Using GPAW 26.7.0 at the PBEsol level, we calculated the volumes per atom of 17 crystals of space group I-4m2 that contain arsenic. The results are tabulated below. The calculations do not produce the mean atomic mass, which is determined by the formula of each crystal.

```
crystal      volume per atom (Å³)  mean atomic mass (u)
In3Sb2As                   32.129                 110.5
Ga2InBi2As                 30.395                 124.5
In3As2P                    27.112                  87.5
Al3Sb2As                   26.955                  66.6
AlGa3In4As8                25.435                  80.9
RbZrFeAs2                  25.293                  76.5
Ga3SbAs2                   24.809                  80.1
GeAs2Te2S2                 22.614                  77.4
In2BAs3                    22.614                  77.5
Ga3AsP2                    21.386                  57.7
In2BAsP2                   20.768                  62.9
Al2BAs3                    19.660                  48.3
SrTiNiAs2                  19.595                  68.8
BaFeCoAs2                  18.963                  80.4
CaCoAgAs2                  18.191                  71.3
AlIn2AsN2                  16.751                  59.9
AlB2AsP2                   15.004                  30.9
```

At 32.129 Å³, the volume per atom of In3Sb2As is the largest in the set. At the other end, AlB2AsP2 has a volume per atom of 15.004 Å³. Sorting the table by volume per atom shows the mean atomic mass generally increasing as well, with some exceptions.

The tendency does not hold for Al3Sb2As and BaFeCoAs2. The volume per atom is 26.955 Å³ for Al3Sb2As and 18.963 Å³ for BaFeCoAs2, while the mean atomic mass is 66.6 u and 80.4 u respectively, so the mean atomic mass of Al3Sb2As is lower. The 3 crystals that contain antimony have a mean volume per atom of 27.964 Å³, compared with 21.699 Å³ for the rest.